For 11 point defects in crystals that contain selenium, the table gives the maximum shift of a host atom and defect formation energy as calculated with PBE+D3(BJ) using GPAW.

| crystal | crystal structure | defect | max. shift of a host atom (Å) | defect formation energy (eV) |
|---|---|---|---|---|
| Mo2SeS3 | P3m1 | O interstitial, cell of 25 atoms | 1.50 | 1.534 |
| Al2SeS | P-6m2 | Al vacancy (next to 1 Al and 3 S), cell of 31 atoms | 1.24 | 2.967 |
| SiSe2 | Ibam | Se-on-Si antisite, cell of 36 atoms | 0.39 | 3.183 |
| YGaSe3 | P3m1 | Y vacancy, cell of 34 atoms | 0.25 | 7.655 |
| W3MoSe4S4 | Pm | Se-on-W antisite (site 1 of 3), cell of 24 atoms | 0.15 | 5.513 |
| HfTi4Se10 | P-3m1 | Ti vacancy (site 2 of 2), cell of 44 atoms | 0.13 | 5.882 |
| Hf3Se5S | P3m1 | S vacancy, cell of 35 atoms | 0.07 | 4.386 |
| NbWSe2S2 | P-6m2 | W-on-Nb antisite, cell of 24 atoms | 0.07 | 0.682 |
| TaVW2Se8 | Pmm2 | W vacancy (site 1 of 2), cell of 23 atoms | 0.06 | 4.674 |
| WMoSe2S2 | P3m1 | Se vacancy (site 3 of 4), cell of 35 atoms | 0.03 | 2.840 |
| TaWSe2S2 | P-6m2 | Ta-on-W antisite, cell of 24 atoms | 0.03 | -1.038 |

The maximum shift of a host atom does not follow the defect formation energy in any clear way here. All defects are treated as neutral. Their energies refer to atoms exchanged with the pure elements.